Computed minimum direct gaps of crystals that contain sulfur

Below are 13 crystals that contain sulfur. Their minimum direct gaps come from HLE17 calculations carried out in VASP 6.6.1. The structures used here had first been relaxed with HSE06+D3. The mean atomic mass needs no calculation beyond the formula itself.

| crystal | structure | mean atomic mass (u) | minimum direct gap (eV) |
|---|---|---|---|
| W2TeSe2S | P3m1 | 114 | 0.60 |
| Bi2Te2S | R-3m | 141 | 0.79 |
| P2Te2S | R-3m | 70 | 0.84 |
| PdPt3S8 | R-3m | 79 | 0.88 |
| Sc2Te2S | R-3m | 75 | 1.13 |
| ZrS2 | CdI2 type | 52 | 1.82 |
| WS2 | R3m | 83 | 1.83 |
| SnS2 | R-3m | 61 | 1.92 |
| Mg2In2Te2S3 | P-3m1 | 70 | 2.07 |
| SnS2 | P6_3mc | 61 | 2.10 |
| Mg2Ga2Te2S3 | P-3m1 | 60 | 2.43 |
| H3C4S | P2_1/c | 10 | 2.87 |
| Mg2Al2Te2S3 | P-3m1 | 50 | 3.32 |

Mg2Al2Te2S3 has the largest minimum direct gap in the table, 3.32 eV, and W2TeSe2S the smallest, 0.60 eV. Comparing any two crystals, the one with the higher mean atomic mass usually has the smaller minimum direct gap. WS2 and P2Te2S go against this tendency: WS2 has the higher mean atomic mass (83 u against 70 u), yet its minimum direct gap, 1.83 eV, is larger than that of P2Te2S, 0.84 eV. Another exception is Mg2In2Te2S3 compared with ZrS2. Although Mg2In2Te2S3 has the higher mean atomic mass, 70 u against 52 u for ZrS2, it has a larger minimum direct gap: 2.07 eV against 1.82 eV. The 3 crystals that contain magnesium have a mean minimum direct gap of 2.61 eV, the others one of 1.48 eV. Along Mg2Al2Te2S3 3.32 eV, Mg2Ga2Te2S3 2.43 eV, Mg2In2Te2S3 2.07 eV, where one element is replaced by the next in its group, the minimum direct gap drops step by step.